Calculated maximum gap near the Fermi level and maximum shift of a host atom for aluminium vacancies in crystals that contain oxygen

Calculated maximum gap near the Fermi level and maximum shift of a host atom of 9 aluminium vacancies in crystals that contain oxygen. Method PBE, program unnamed.

```
crystal     crystal structure                                      defect  max. gap near the Fermi level (eV)  max. shift of a host atom (Å)
ScAl3O6                    R3  Al vacancy (site 2 of 3), cell of 39 atoms                                 4.9                           0.23
AlFe2BiO6                  R3                Al vacancy, cell of 39 atoms                                 0.4                           0.45
MgAlInO4                  R3m                Al vacancy, cell of 27 atoms                                 2.2                           0.38
Be2Al3GaO8                 Pm  Al vacancy (site 1 of 3), cell of 41 atoms                                 3.1                           0.26
Al3GaO6                    Cm  Al vacancy (site 2 of 3), cell of 29 atoms                                 3.5                           0.19
AlInO3                    R3m                Al vacancy, cell of 34 atoms                                 1.9                           0.39
ScAl2InO6                  R3  Al vacancy (site 2 of 2), cell of 39 atoms                                 3.3                           0.24
MnAl2O4                spinel                Al vacancy, cell of 55 atoms                                 2.0                           0.29
LuAl2GaO6                  R3  Al vacancy (site 2 of 2), cell of 39 atoms                                 3.6                           0.30
```

Where maximum shift of a host atom is larger, maximum gap near the Fermi level is mostly smaller. For the Al vacancy in LuAl2GaO6 the maximum shift of a host atom is larger than for the Al vacancy in Be2Al3GaO8 (0.30 Å, 0.26 Å), but the maximum gap near the Fermi level is larger (3.6 eV, 3.1 eV).